## Calculated values of formation energy, minimum optical phonon frequency and shear modulus for crystals that contain tungsten

We calculate the formation energy, minimum optical phonon frequency and shear modulus of 10 crystals that contain tungsten with PBEsol in the unnamed code, and the table below gives the results.

| crystal | structure | formation energy (eV/atom) | min. optical phonon at Γ (cm⁻¹) | shear modulus (GPa) |
|---|---|---|---|---|
| BaW2O6 | C2/m | -2.424 | 80.8 | 42.2 |
| LaWO4 | Cmmm | -2.537 | -68.1 | 49.7 |
| Ti2VWSi4 | Pmm2 | -0.425 | 115.2 | 51.6 |
| ZrHfW2O8 | P2/m | -2.528 | 55.5 | 71.8 |
| InWO4 | Cmmm | -1.848 | 97.0 | 80.1 |
| InWO3 | cubic perovskite | -1.621 | 98.7 | 96.3 |
| Li2TiWO6 | P4/m | -2.436 | -213.7 | 105.2 |
| Al5CuWMo | P4/mmm | -0.198 | 97.2 | 109.4 |
| HfTaWC3 | Imm2 | -0.540 | 93.0 | 215.9 |
| TiW2CN2 | Cm | -0.883 | 196.1 | 271.0 |

Sorting the rows by formation energy shows that the minimum optical phonon frequency mostly grows along with it, so a higher formation energy tends to mean a higher minimum optical phonon frequency. The tendency does not hold for Al5CuWMo and TiW2CN2. Although Al5CuWMo has the higher formation energy of the two, -0.198 eV/atom against -0.883 eV/atom, its minimum optical phonon frequency of 97.2 cm⁻¹ is lower than the 196.1 cm⁻¹ of TiW2CN2. Of all entries, TiW2CN2 shows the highest minimum optical phonon frequency (196.1 cm⁻¹) and Li2TiWO6 the lowest minimum optical phonon frequency (-213.7 cm⁻¹). With almost equal formation energy, -2.424 eV/atom for BaW2O6 and -2.436 eV/atom for Li2TiWO6, the two crystals still differ clearly in minimum optical phonon frequency (80.8 cm⁻¹ and -213.7 cm⁻¹). We list imaginary phonon frequencies as negative numbers in the table. Where one appears, the structure is not stable in this form. The results say nothing about whether all of these crystals can be made. Some of them exist only on paper.